Crystals of two elements: longitudinal speed of sound, formation energy and volume per atom

For 14 crystals of two elements, the longitudinal speed of sound, formation energy and volume per atom were calculated with PBE+D3(BJ) using GPAW, and the results are given below.

| crystal | structure | longitudinal speed of sound (km/s) | formation energy (eV/atom) | volume per atom (Å³) |
|---|---|---|---|---|
| LaPb3 | Cu3Au type | 2.9 | -0.5031 | 29.3 |
| RbCl | rock salt | 3.1 | -2.1112 | 35.7 |
| InSe | rock salt | 3.4 | -0.4538 | 24.8 |
| NaZn3 | Cu3Au type | 3.6 | 0.1327 | 16.8 |
| PtSe2 | CdI2 type | 3.6 | -0.3724 | 19.7 |
| BaCl2 | fluorite | 3.7 | -2.7511 | 32.5 |
| NaGe3 | Cu3Au type | 3.9 | 0.0561 | 18.8 |
| GaSb | zinc blende | 4.1 | -0.1214 | 28.7 |
| ZnSe2 | Pa-3 | 4.3 | -0.3488 | 20.4 |
| SnS2 | Fd-3m | 4.3 | -0.5507 | 23.0 |
| ZnSe | rock salt | 4.6 | -0.4260 | 18.4 |
| ZnO | P4_2/mnm | 5.6 | -1.3960 | 12.6 |
| ZnO | rock salt | 6.3 | -1.3324 | 9.9 |
| BN | wurtzite | 16.1 | -1.2617 | 5.9 |

Crystals with a higher longitudinal speed of sound mostly have a smaller volume per atom. The tendency does not hold for SnS2 and NaZn3. Although the longitudinal speed of sound of SnS2, 4.3 km/s, is higher than that of NaZn3, 3.6 km/s, its volume per atom of 23.0 Å³ is larger than the 16.8 Å³ of NaZn3. Of all entries, BN has the highest longitudinal speed of sound (16.1 km/s) and LaPb3 the lowest (2.9 km/s).